### Table of volume per atom and minimum direct gap for crystals that contain aluminium

This table gives volume per atom and minimum direct gap for 12 crystals that contain aluminium. The values are not measured. They were calculated with optB88-vdW, using SIESTA.

| crystal | structure | volume per atom (Å³) | minimum direct gap (eV) |
|---|---|---|---|
| Al2GaAs3 | P3m1 | 23.994 | 0.86 |
| AlIn2Cu3O6 | C2/m | 12.996 | 1.11 |
| Al4Te2SeS | P3m1 | 27.973 | 1.24 |
| AlGa3AsP3 | Cm | 21.966 | 1.25 |
| AlBP2 | R3m | 16.649 | 1.49 |
| Al4Se3S | P3m1 | 25.045 | 2.03 |
| NbAlO4 | P-4m2 | 10.086 | 2.09 |
| AlGa2N3 | P3m1 | 11.489 | 2.27 |
| GaAlN2 | P3m1 | 11.304 | 2.75 |
| LaScAl2O6 | P-3m1 | 12.197 | 3.90 |
| YAlO3 | R32 | 11.681 | 4.16 |
| AlF3 | R-3c | 10.500 | 7.85 |

Of all crystals in the table, Al4Te2SeS has the largest volume per atom and NbAlO4 the smallest. The table shows a tendency for the minimum direct gap to decrease as the volume per atom increases. Some crystals do not fit this tendency. Al4Se3S and AlIn2Cu3O6 do not follow this tendency. Al4Se3S has the larger volume per atom (25.045 Å³ against 12.996 Å³), but its minimum direct gap is larger (2.03 eV against 1.11 eV). Some of these crystals exist only on paper. Calculations like these do not show which of them can be made.